### Band gaps of crystals that contain zinc

We calculate the band gaps of 13 crystals that contain zinc with HSE06, running VASP 6.6.1, and collect the results in this table. All structures use geometries that PBE relaxed beforehand. We derive the mean atomic mass from the chemical formula, not from the calculations.

| crystal | structure | band gap (eV) | mean atomic mass (u) |
|---|---|---|---|
| Mg3ZnS4 | P-43m | 4.01 | 33 |
| HgZnTe2 | P3m1 | 0.62 | 130 |
| Zn4SiGe2SnN8 | P1 | 2.86 | 42 |
| ZnGeP2 | I-42d | 1.97 | 50 |
| Zn3TeSeS | Cm | 1.97 | 72 |
| ZnCdO2 | P-4m2 | 1.41 | 52 |
| ZnSnSb2 | I-42d | 0.31 | 107 |
| ZnSnSeC | I2_12_12_1 | 0.58 | 69 |
| MgZnO2 | Cmmm | 3.63 | 30 |
| MgZn3F8 | Immm | 6.43 | 31 |
| RbKZn2F6 | Fm-3m | 6.05 | 37 |
| K3ZnHg2Sb3 | R32 | 0.00 | 105 |
| ZnO | rock salt | 2.43 | 41 |

The table's largest band gap belongs to MgZn3F8 (6.43 eV), its smallest to K3ZnHg2Sb3 (0.00 eV). The data show a tendency for the band gap to fall as the mean atomic mass rises, so crystals with a higher mean atomic mass mostly show a smaller band gap. The tendency does not hold for HgZnTe2 and K3ZnHg2Sb3. Although HgZnTe2 has a higher mean atomic mass (130 u, against 105 u for K3ZnHg2Sb3), its band gap of 0.62 eV is larger than the 0.00 eV of K3ZnHg2Sb3. The mean band gap is 4.69 eV among the 3 crystals that contain magnesium and 1.82 eV among the others.